The table below lists the density of states at the Fermi level, Young's modulus and elastic constant C11 of 10 crystals with the rock-salt structure. All values were calculated with PBE in VASP.

\begin{tabular}{lrrr}
\hline
crystal & DOS at the Fermi level (states/eV per atom) & Young's modulus (GPa) & C11 (GPa) \\
\hline
ScBi & 0.191 & 78 & 132.15 \\
YSe & 0.539 & 80 & 191.12 \\
YP & 0.101 & 145 & 201.39 \\
PrN & 1.663 & 174 & 216.68 \\
ScP & 0.125 & 156 & 219.12 \\
InN & 0.013 & 238 & 251.78 \\
TiSi & 0.280 & 63 & 256.95 \\
ZrC & 0.153 & 391 & 461.05 \\
VN & 0.933 & 414 & 612.47 \\
TaC & 0.323 & 536 & 720.15 \\
\hline
\end{tabular}

The Young's modulus ranged from 63 GPa for TiSi to 536 GPa for TaC. Crystals with a higher Young's modulus generally also had a higher elastic constant C11. A comparison of YP and TiSi gave a contrary result: YP had a higher Young's modulus (145 GPa, against 63 GPa for TiSi), but its elastic constant C11 was lower (201.39 GPa, against 256.95 GPa).